Calculations with HSE03 in the unnamed plane-wave code yielded the gap between filled and empty levels and maximum atomic spin moment of 14 point defects in crystals that contain oxygen, which are listed below. The structures entering these calculations had been optimized with PBE.

| crystal | crystal structure | defect | gap between filled and empty levels (eV) | max. spin moment of an atom (μB) |
|---|---|---|---|---|
| KBa3Ru2O9 | P6_3/mmc | O vacancy (6-fold site), cell of 29 atoms | 0.0 | 1.32 |
| ZnSiO3 | C2/m | Zn vacancy, cell of 29 atoms | 0.0 | 0.46 |
| LiTaO3 | R3c | Li-on-Ta antisite, cell of 40 atoms | 0.0 | 0.81 |
| ZnAlInO4 | R3m | Al vacancy, cell of 48 atoms | 0.1 | 0.54 |
| Mg2SiGeO6 | R3 | Mg-on-Si antisite, cell of 40 atoms | 0.1 | 0.25 |
| Mg2ZnO3 | Immm | 16.7% As | 0.4 | 0.35 |
| MgSeO4 | Cmcm | Nb-doped, cell of 36 atoms | 0.4 | 0.36 |
| LaYAl2O6 | Imm2 | Hg-doped, cell of 40 atoms | 0.9 | 0.24 |
| YGaIn2O6 | R3 | In vacancy (site 1 of 2), cell of 39 atoms | 1.1 | 0.63 |
| BiFeO3 | R3c | O vacancy, cell of 29 atoms | 1.2 | 3.93 |
| TiSiO4 | P2 | Ti vacancy (site 2 of 2), cell of 35 atoms | 1.9 | 0.75 |
| Zr4HfO10 | I4/m | V-doped, cell of 60 atoms | 2.1 | 0.95 |
| BaTiO3 | Cmm2 | N-doped, +2.4% biaxial strain in the (110) plane, cell of 30 atoms | 2.1 | 0.64 |
| SnP2O7 | P-1 | As-doped, cell of 40 atoms | 2.3 | 0.33 |

No clear relation between the maximum atomic spin moment and the gap between filled and empty levels is apparent in these data. Averaged over the 3 crystals that contain zinc, the gap between filled and empty levels is 0.2 eV, and over the others 1.1 eV. Comparable values of the maximum atomic spin moment (0.63 μB for the In vacancy in YGaIn2O6, 0.64 μB for N-doped BaTiO3) are accompanied by distinctly different values of the gap between filled and empty levels (1.1 eV and 2.1 eV).